Work function and density of states near the Fermi level of films that contain molybdenum from calculation

The table below gives the work function and density of states near the Fermi level for 15 films that contain molybdenum. All values were obtained from PBEsol calculations carried out in SIESTA. The structures entering the calculations were taken from an earlier relaxation with r2SCAN.

```
crystal           crystal structure    film  work function (eV)  DOS within 0.2 eV of the Fermi level (states/eV per atom)
Ti3MoN2(010)                   Imm2   6.2 Å                 3.0                                                        0.9
Zr3Ru2MoSi3(010)               Amm2  17.7 Å                 3.7                                                        0.5
Ru2Mo(110)                     C2/m   5.2 Å                 4.4                                                        1.2
VMoN2(11-20)                  P-6m2   7.0 Å                 4.1                                                        0.6
Mo2O3(10-11)                   R-3c   9.7 Å                 3.9                                                        0.4
W3MoSi8(010)                   Cmmm   3.9 Å                 4.4                                                        1.1
WMo(100)                       C2/m   8.9 Å                 4.5                                                        0.8
TaMoN(110)                   P4/nmm   4.3 Å                 3.6                                                        0.6
W2MoSi4Ge2(100)                Fmm2   6.9 Å                 4.3                                                        0.7
TaMo2(100)                     Fmmm   4.8 Å                 3.4                                                        1.5
Ta5CoMo4(110)                P4/mmm   9.0 Å                 4.4                                                        0.9
W2MoSi5Ge(010)                   Cm   6.8 Å                 4.3                                                        0.7
TiNb2Mo3(110)                P4/mmm   4.5 Å                 4.2                                                        1.5
Co2MoB4(001)                   Immm  18.5 Å                 4.9                                                        0.4
Nb2Mo3(110)                  I4/mmm   6.7 Å                 4.3                                                        1.1
```

Across the crystals listed, the density of states near the Fermi level gives no reliable indication of the work function.